What follows is a table of 12 bismuth-doped crystals together with their substitution energy, change in volume per atom and distance to the site's neighbours. The values are not measured but calculated, using HSE06 as implemented in the unnamed plane-wave code.

```json
[
  {"crystal": "La3SnO3", "crystal structure": "C2/m", "defect": "Bi-doped, cell of 28 atoms", "substitution energy (eV)": -1.0, "change in volume (%)": 0.405, "mean distance to neighbours (Å)": 3.866},
  {"crystal": "Zn2Sn2Sb3As", "crystal structure": "C2", "defect": "Bi-doped, cell of 32 atoms", "substitution energy (eV)": 0.3, "change in volume (%)": 0.432, "mean distance to neighbours (Å)": 2.820},
  {"crystal": "Ti2Sn", "crystal structure": "P6_3/mmc", "defect": "Bi-doped, cell of 36 atoms", "substitution energy (eV)": 1.0, "change in volume (%)": 0.501, "mean distance to neighbours (Å)": 2.946},
  {"crystal": "Ga4SnSb2Se", "crystal structure": "I-42m", "defect": "Bi-doped, cell of 40 atoms", "substitution energy (eV)": 0.5, "change in volume (%)": 0.509, "mean distance to neighbours (Å)": 2.711},
  {"crystal": "Ir5Sn7", "crystal structure": "I4mm", "defect": "Bi-doped, cell of 36 atoms", "substitution energy (eV)": 0.6, "change in volume (%)": 0.580, "mean distance to neighbours (Å)": 2.748},
  {"crystal": "BaZrO3", "crystal structure": "I4/mcm", "defect": "Bi-doped, cell of 40 atoms", "substitution energy (eV)": 9.1, "change in volume (%)": 1.367, "mean distance to neighbours (Å)": 2.190},
  {"crystal": "Ti", "crystal structure": "P6/mmm", "defect": "Bi-doped, cell of 36 atoms", "substitution energy (eV)": 0.3, "change in volume (%)": 1.386, "mean distance to neighbours (Å)": 2.933},
  {"crystal": "TaAs", "crystal structure": "I4_1md", "defect": "Bi-doped, cell of 36 atoms", "substitution energy (eV)": 3.1, "change in volume (%)": 1.677, "mean distance to neighbours (Å)": 2.741},
  {"crystal": "CdSnO3", "crystal structure": "Pnma", "defect": "Bi-doped, cell of 40 atoms", "substitution energy (eV)": 3.3, "change in volume (%)": 2.037, "mean distance to neighbours (Å)": 2.167},
  {"crystal": "TaGe2", "crystal structure": "P6_222", "defect": "Bi-doped, cell of 27 atoms", "substitution energy (eV)": 2.1, "change in volume (%)": 2.681, "mean distance to neighbours (Å)": 2.895},
  {"crystal": "NbC", "crystal structure": "rock salt", "defect": "Bi-doped, cell of 32 atoms", "substitution energy (eV)": 7.8, "change in volume (%)": 2.887, "mean distance to neighbours (Å)": 2.330},
  {"crystal": "Cu2GeS3", "crystal structure": "Imm2", "defect": "Bi-doped, cell of 30 atoms", "substitution energy (eV)": 1.1, "change in volume (%)": 3.251, "mean distance to neighbours (Å)": 2.650}
]
```

The highest substitution energy in the table belongs to Bi-doped BaZrO3 and the lowest to Bi-doped La3SnO3, the two values being 9.1 eV and -1.0 eV. Comparing the substitution energy with the distance to the site's neighbours, one finds that a higher substitution energy goes with a smaller distance to the site's neighbours in most of the table. The tendency does not hold everywhere. Compared with Bi-doped Ga4SnSb2Se, Bi-doped TaGe2 has the higher substitution energy (2.1 eV against 0.5 eV) but a distance to the site's neighbours that is larger, 2.895 Å against 2.711 Å. A mean substitution energy of 0.8 eV is found for the 6 crystals that contain tin, and of 3.9 eV for the rest.

All defects are taken to be neutral, with energies given for the exchange of atoms with the pure elements.